**Density and lattice parameter c of crystals of space group I4_1/a**

For 8 crystals of space group I4_1/a, the table gives the density and lattice parameter c as calculated with CHGNet 0.3.0 in the chgnet package.

\begin{tabular}{lrr}
\hline
crystal & density (g/cm³) & c (Å) \\
\hline
CaMoO4 & 4.1 & 11.56 \\
HfSiO4 & 7.6 & 10.55 \\
SnSiO4 & 5.8 & 10.78 \\
HfGeO4 & 8.2 & 10.62 \\
HfNbO4 & 8.3 & 10.43 \\
LaNbO4 & 5.6 & 11.71 \\
ZrGeO4 & 5.8 & 10.72 \\
GeSnO4 & 6.5 & 10.85 \\
\hline
\end{tabular}

The highest density belongs to HfNbO4, with 8.3 g/cm³. At the other end, the density of CaMoO4 is lowest, with 4.1 g/cm³. The density and the lattice parameter c run in opposite directions, with a higher density generally going with a smaller lattice parameter c. Compared with ZrGeO4, GeSnO4 has a higher density (6.5 g/cm³ against 5.8 g/cm³) but a larger lattice parameter c (10.85 Å against 10.72 Å), contrary to the trend. The 3 crystals that contain hafnium have a mean density of 8.0 g/cm³, and the others one of 5.6 g/cm³.